Computed values of maximum zone-centre phonon frequency without LO shift, elastic constant C33 and formation energy for crystals that contain silicon

This table presents the maximum zone-centre phonon frequency without LO shift, elastic constant C33 and formation energy of 7 crystals that contain silicon. The values were computed with PET-OMAD-S using UPET 0.3.1. The mean atomic mass is not a result of the calculations but follows directly from the chemical formula.

| crystal | max. phonon at Γ, no LO shift (cm⁻¹) | C33 (GPa) | mean atomic mass (u) | formation energy (eV/atom) |
|---|---|---|---|---|
| Si3Sb4 (P6_3/m) | 333.68 | 52.0 | 82 | 0.388 |
| ZnSiSb2 (P3m1) | 355.01 | 101.1 | 84 | 0.116 |
| Si2Ge2Sn (R3m) | 453.29 | 121.4 | 64 | 0.093 |
| NbSi7C8 (P3m1) | 887.56 | 475.7 | 24 | −0.163 |
| SiSnS4 (I-4) | 522.67 | 32.9 | 46 | −0.507 |
| VSi2 (I4/mmm) | 411.99 | 398.0 | 36 | −0.537 |
| V2SiC (R-3m) | 720.41 | 389.8 | 35 | −0.571 |

The elastic constant C33 is highest for NbSi7C8, with 475.7 GPa, and lowest for SiSnS4, with 32.9 GPa. A higher elastic constant C33 is usually accompanied by a lower mean atomic mass in this table. Not every crystal fits. ZnSiSb2 has a higher elastic constant C33 than SiSnS4 (101.1 GPa against 32.9 GPa), but a higher mean atomic mass (84 u against 46 u).